Calculated density and net spin moment per atom of crystals of three elements

Below are 13 crystals of three elements. Their density and net spin moment per atom were calculated with PBEsol. The program was VASP 6.6.1. The mean atomic mass is not a result of the calculations. It follows from the formula.

| crystal | structure | density (g/cm³) | mean atomic mass (u) | net moment per atom (μB) |
|---|---|---|---|---|
| CoNiGe | P3m1 | 9.37 | 63.42 | 0.0 |
| Li6CoSn2 | P-62m | 3.66 | 37.55 | 0.1 |
| ZnNi6Ge | P4/mmm | 9.29 | 61.27 | 0.2 |
| Rb4CrS4 | P-43m | 3.12 | 58.01 | 0.2 |
| TiV3O8 | P2/m | 4.62 | 27.39 | 0.2 |
| Co3NiH4 | Pm-3m | 8.15 | 29.94 | 0.4 |
| MnAgO2 | R-3m | 7.22 | 48.70 | 0.6 |
| VCrF6 | R-3 | 3.78 | 27.12 | 0.6 |
| CoNi6Pt | Pmm2 | 11.36 | 75.77 | 0.7 |
| Fe2Sb2O7 | C2/m | 5.11 | 42.47 | 0.7 |
| GdAg2Si2 | I4/mmm | 7.90 | 85.83 | 1.4 |
| Fe2Co3Ni3 | P4mm | 9.13 | 58.07 | 1.5 |
| MnFe6Ge | P4/mmm | 8.76 | 57.83 | 1.5 |

Compare the net spin moment per atom with the density. No clear pattern appears. Group the crystals by whether they contain iron. There are 3 that do, with a mean net spin moment per atom of 1.2 μB. The others have a mean net spin moment per atom of 0.4 μB.